Here we look at 17 crystals of space group R-3m. Their density and density of states near the Fermi level were calculated with PBE, using VASP 6.6.1, and are given in the table.

```
crystal     density (g/cm³)  DOS within 0.2 eV of the Fermi level (states/eV per atom)
Si3Sn2                4.068                                                       0.14
Zr4C3N                6.695                                                       0.17
Zn2PBr                5.087                                                       0.17
Ag3Au3Sn2            12.064                                                       0.26
Li4InAuSn2            6.528                                                       0.31
Hf2Nb2MoC5           10.041                                                       0.33
Cd                    7.896                                                       0.33
Zn4GaAuOs2           12.837                                                       0.37
ZrNbN2                7.712                                                       0.37
Zn4GaCdOs2           11.365                                                       0.39
HgSnSe2               7.647                                                       0.41
Zn4GaHgOs2           12.471                                                       0.42
NbWC2                11.502                                                       0.43
ZnPb                  9.000                                                       0.44
GaInAs2               6.409                                                       0.58
Al4NiRhMo2            6.781                                                       1.11
ScNb                  5.604                                                       1.33
```

The density and the density of states near the Fermi level do not seem to be connected in any clear way here. The density of states near the Fermi level ranges from 0.14 states/eV per atom for Si3Sn2 up to 1.33 states/eV per atom for ScNb. If we only looked at the density, Zr4C3N and Al4NiRhMo2 would seem alike (6.695 g/cm³ and 6.781 g/cm³), but the density of states near the Fermi level separates them clearly (0.17 states/eV per atom against 1.11 states/eV per atom).